Table of outward shift of the neighbours, maximum shift of a host atom and density of states near the Fermi level for point defects in crystals that contain nitrogen

For 14 point defects in crystals that contain nitrogen, the outward shift of the neighbours, maximum shift of a host atom and density of states near the Fermi level were calculated with PBEsol using the unnamed code. The results are given in the table below.

\begin{tabular}{lrrrrr}
\hline
crystal & crystal structure & defect & mean outward shift of neighbours (Å) & max. shift of a host atom (Å) & DOS within 0.4 eV of the Fermi level (states/eV per atom) \\
\hline
ZrHfTiN3 & Imm2 & N vacancy (site 1 of 3), cell of 29 atoms & 0.07 & 0.13 & 0.388 \\
Nb4WCN4 & P3m1 & N vacancy (site 3 of 4), cell of 39 atoms & 0.00 & 0.05 & 0.328 \\
ScCu2N2Cl & P-6m2 & Cl-on-N antisite, cell of 24 atoms & 0.26 & 0.44 & 0.678 \\
Nb2CN & Pmm2 & N vacancy, cell of 31 atoms & 0.03 & 0.04 & 0.496 \\
Al6PN5 & P3m1 & N vacancy (site 1 of 5), cell of 35 atoms & 0.00 & 0.05 & 0.180 \\
TaMoN2 & P-3m1 & Mo vacancy (site 1 of 2), cell of 31 atoms & 0.02 & 0.13 & 0.334 \\
Hf8C3N5 & C2/m & Hf vacancy (site 2 of 4), cell of 31 atoms & 0.11 & 0.14 & 0.278 \\
Hf2Ta3NbN6 & P-6m2 & Nb-on-Hf antisite, cell of 48 atoms & -0.01 & 0.02 & 0.270 \\
WN & P6\_3/mmc & W vacancy (site 1 of 2), cell of 31 atoms & 0.02 & 0.18 & 0.331 \\
Zr3HfN4 & C2/m & Zr vacancy (site 1 of 3), cell of 31 atoms & 0.08 & 0.11 & 0.252 \\
HfTi4N4 & I4/m & Ti vacancy, cell of 35 atoms & 0.05 & 0.10 & 0.404 \\
HfTi2CN2 & I4/mmm & Ti-on-Hf antisite, cell of 30 atoms & -0.04 & 0.08 & 0.340 \\
Zr4C3N & Pm-3m & C-on-N antisite, cell of 32 atoms & 0.00 & 0.01 & 0.204 \\
ZrHfN2 & P4/mmm & Zr vacancy, +1\% biaxial strain in the (001) plane, cell of 31 atoms & 0.05 & 0.06 & 0.310 \\
\hline
\end{tabular}

On the whole, the outward shift of the neighbours and the maximum shift of a host atom rose together: crystals whose outward shift of the neighbours was larger mostly also had a larger maximum shift of a host atom. An exception was the N vacancy in Nb2CN, whose outward shift of the neighbours of 0.03 Å exceeded the -0.04 Å of the Ti-on-Hf antisite in HfTi2CN2, while its maximum shift of a host atom of 0.04 Å was smaller than the 0.08 Å of the Ti-on-Hf antisite in HfTi2CN2.